We used VASP with PBEsol to calculate the mean nearest-neighbour distance, minimum direct gap and electron affinity of 11 single layers. The table shows the values.

```
crystal       mean nearest-neighbour distance (Å)  minimum direct gap (eV)  electron affinity (eV)
Bi2Sb2Te3Se3                               2.8903                    1.071                    4.86
HgPbBr4                                    2.8585                    2.300                    4.78
GeBr2                                      2.7968                    2.765                    4.15
KSbTeSe                                    2.7859                    0.603                    4.50
ZrTeSe                                     2.7391                    0.572                    5.05
Zr2Hf2Se5S3                                2.5787                    0.507                    5.19
Al4Te2SeS                                  2.5012                    1.174                    4.02
Mo2TeSe2S                                  2.4842                    1.419                    3.74
ZrHf2TiS8                                  2.4707                    0.584                    5.57
Hf4PtSnS12                                 2.4606                    1.368                    5.02
AlBSb2                                     2.2562                    0.988                    4.19
```

Of all entries, ZrHf2TiS8 has the largest electron affinity (5.57 eV). Mo2TeSe2S has the smallest (3.74 eV). The minimum direct gap tends to be smaller in crystals whose electron affinity is larger. The tendency does not hold for HgPbBr4 and Al4Te2SeS. Although the electron affinity of HgPbBr4 is larger (4.78 eV against 4.02 eV), its minimum direct gap is larger (2.300 eV against 1.174 eV). For the 3 crystals that contain zirconium, the mean electron affinity is 5.27 eV, against 4.41 eV for the rest.